## Crystals of space group Cm that contain nitrogen: density, bulk modulus and volume per atom

The table below lists the density, bulk modulus and volume per atom of 9 crystals of space group Cm that contain nitrogen, as calculated with GFN1-xTB in tblite.

<table>
<tr><th>crystal</th><th>density (g/cm³)</th><th>bulk modulus (GPa)</th><th>volume per atom (Å³)</th></tr>
<tr><td>Al5AsP3N</td><td>2.708</td><td>70.9</td><td>19.4</td></tr>
<tr><td>ScAlGa6In4N12</td><td>5.603</td><td>90.6</td><td>13.8</td></tr>
<tr><td>ScGa4InN6</td><td>5.739</td><td>98.7</td><td>12.6</td></tr>
<tr><td>B6AsN5</td><td>4.059</td><td>299.3</td><td>7.2</td></tr>
<tr><td>AlB3P2N2</td><td>2.956</td><td>163.2</td><td>10.5</td></tr>
<tr><td>Al7As2P3N2</td><td>2.962</td><td>70.2</td><td>18.4</td></tr>
<tr><td>B4PN3</td><td>3.249</td><td>287.2</td><td>7.4</td></tr>
<tr><td>AlB5As3N3</td><td>4.633</td><td>176.1</td><td>10.4</td></tr>
<tr><td>B5P4N</td><td>3.002</td><td>182.9</td><td>10.6</td></tr>
</table>

In general, the bulk modulus decreases as the volume per atom increases, although the correspondence is not strict. One departure concerns Al5AsP3N and Al7As2P3N2. With a volume per atom of 19.4 Å³, Al5AsP3N exceeds Al7As2P3N2 (18.4 Å³), while its bulk modulus, at 70.9 GPa, is higher than that of Al7As2P3N2, at 70.2 GPa. Within this set, the highest bulk modulus belongs to B6AsN5 (299.3 GPa), while the lowest bulk modulus is found for Al7As2P3N2 (70.2 GPa). Of the crystals in the table, 5 contain boron. Their mean bulk modulus is 221.7 GPa, while that of the remaining crystals is 82.6 GPa.